In the table below, 6 point defects in crystals that contain aluminium are listed together with their maximum gap near the Fermi level, change in volume per atom and distance to the site's neighbours, which were calculated with r2SCAN using the unnamed code.

| crystal | crystal structure | defect | max. gap near the Fermi level (eV) | change in volume (%) | mean distance to neighbours (Å) |
|---|---|---|---|---|---|
| LaAlO3 | R-3c | Lu-doped, cell of 40 atoms | 4.653 | -0.81 | 2.6420 |
| AlAs | zinc blende | Ni-doped, cell of 32 atoms | 0.984 | -0.75 | 2.3744 |
| AlGaInSb3 | Cm | Se-doped, cell of 36 atoms | 0.493 | 0.13 | 2.6994 |
| AlP | zinc blende | Cl-doped, cell of 54 atoms | 1.921 | 0.20 | 2.6472 |
| AlSb | zinc blende | As-doped, cell of 54 atoms | 0.604 | 0.51 | 2.7898 |
| AlN | zinc blende | Zn-doped, cell of 54 atoms | 3.508 | 0.56 | 2.0033 |

Of the crystals listed, Lu-doped LaAlO3 has the largest maximum gap near the Fermi level, at 4.653 eV, and Se-doped AlGaInSb3 the smallest, at 0.493 eV. For most entries, a larger distance to the site's neighbours is accompanied by a smaller maximum gap near the Fermi level. An exception is found in Lu-doped LaAlO3 and Ni-doped AlAs: Lu-doped LaAlO3 has the larger distance to the site's neighbours of the two (2.6420 Å against 2.3744 Å), yet its maximum gap near the Fermi level is larger than that of Ni-doped AlAs (4.653 eV against 0.984 eV). For Lu-doped LaAlO3 and Cl-doped AlP, the distance to the site's neighbours is almost equal (2.6420 Å and 2.6472 Å), while the maximum gap near the Fermi level is clearly not (4.653 eV and 1.921 eV).